## Calculated substitution energy, maximum gap near the Fermi level and change in volume per atom of point defects in crystals that contain silicon

Listed below are the substitution energy, maximum gap near the Fermi level and change in volume per atom of 8 point defects in crystals that contain silicon. All values were obtained from calculations with r2SCAN in VASP.

| crystal | crystal structure | defect | substitution energy (eV) | max. gap near the Fermi level (eV) | change in volume (%) |
|---|---|---|---|---|---|
| Si4Ge3Sn | Cm | Ga-doped, cell of 32 atoms | -0.2 | 0.283 | -1.5 |
| Si3Ge5 | P3m1 | Al-doped, cell of 32 atoms | 0.4 | 0.471 | 0.3 |
| SiGe | Cm | P-doped, cell of 36 atoms | 0.5 | 0.622 | -0.5 |
| Si3Ge | Pmma | Ga-doped, cell of 32 atoms | 0.6 | 0.463 | 0.5 |
| Si9Ge | I-4 | Sb-doped, cell of 30 atoms | 1.1 | 0.718 | 1.7 |
| Si3Ge2 | R-3m | Sb-doped, cell of 30 atoms | 1.2 | 0.484 | 1.5 |
| Si3Ge3N8 | Imm2 | C-doped, cell of 28 atoms | 3.8 | 1.715 | 1.1 |
| Si3GeO8 | Cmmm | B-doped, cell of 24 atoms | 6.2 | 4.490 | 1.0 |

Crystals with a higher substitution energy mostly have a larger change in volume per atom as well. B-doped Si3GeO8 and Sb-doped Si9Ge run against this tendency. Although B-doped Si3GeO8 has the higher substitution energy (6.2 eV, compared with 1.1 eV for Sb-doped Si9Ge), its change in volume per atom of 1.0 % is smaller than the 1.7 % of Sb-doped Si9Ge. The largest change in volume per atom in the table is found for Sb-doped Si9Ge (1.7 %), the smallest for Ga-doped Si4Ge3Sn (-1.5 %).

For the defect energies, neutral defects were assumed, and atoms were taken as exchanged with the pure elements.